This table reports calculated minimum optical phonon frequency and bulk modulus for 11 crystals of space group P4/mmm. All values come from PBEsol calculations performed in the unnamed plane-wave code.

\begin{tabular}{lrr}
\hline
crystal & min. optical phonon at Γ (cm⁻¹) & bulk modulus (GPa) \\
\hline
Na2TaNbO6 & -156 & 200 \\
Y2Sc5InN8 & 41 & 194 \\
KSrNb2O6 & 92 & 191 \\
Al5RhMo2 & 93 & 161 \\
AlRu3Mo2 & 106 & 272 \\
Li6BrClO2 & 112 & 54 \\
Al2CoW & 118 & 198 \\
Al2CoPt & 127 & 194 \\
TiTaAl5Mo & 127 & 138 \\
Al4Ni3Rh & 130 & 181 \\
NbPtRu2 & 133 & 300 \\
\hline
\end{tabular}

The minimum optical phonon frequency ranges from -156 cm⁻¹ for Na2TaNbO6 to 133 cm⁻¹ for NbPtRu2. No consistent tendency in the bulk modulus can be read from the minimum optical phonon frequency for this set of crystals.

A negative frequency in the phonon table should be read as an imaginary frequency. It signifies that the structure is unstable in this form.